The table below lists the band gaps of 14 crystals that contain bromine, which I calculated with TASK in GPAW. The crystal structures had been relaxed with r2SCAN before these calculations. The column with the mean atomic mass is determined by the formula of each crystal rather than by the calculations.

| crystal | band gap (eV) | mean atomic mass (u) |
|---|---|---|
| Sc3C2Br (P-3m1) | 1.2 | 39.80 |
| Na2BrCl (P4/nmm) | 7.9 | 40.33 |
| NaBr (rock salt) | 7.6 | 51.45 |
| K2ReBr6 (Fm-3m) | 2.5 | 82.65 |
| K2PtBr6 (Fm-3m) | 1.7 | 83.63 |
| RbK2BiBr6 (Fm-3m) | 4.7 | 85.21 |
| Cs2NaYBr6 (Fm-3m) | 5.8 | 85.71 |
| InBr (Cmcm) | 2.1 | 97.36 |
| CsSnBr3 (cubic perovskite) | 1.3 | 98.27 |
| Cs3LuBr6 (Fm-3m) | 6.6 | 105.31 |
| Cs2AgBiBr6 (Fm-3m) | 2.2 | 106.21 |
| TlPbBr3 (cubic perovskite) | 2.8 | 130.26 |
| TlPbBr3 (Pnma) | 4.0 | 130.26 |
| TlPbBr3 (R-3c) | 3.7 | 130.26 |

Na2BrCl has the largest band gap in the table, at 7.9 eV, while the smallest band gap, 1.2 eV, belongs to Sc3C2Br. In this table I see no clear relation between the band gap and the mean atomic mass. I find a mean band gap of 7.1 eV for the 3 crystals that contain sodium, and 3.0 eV for the rest.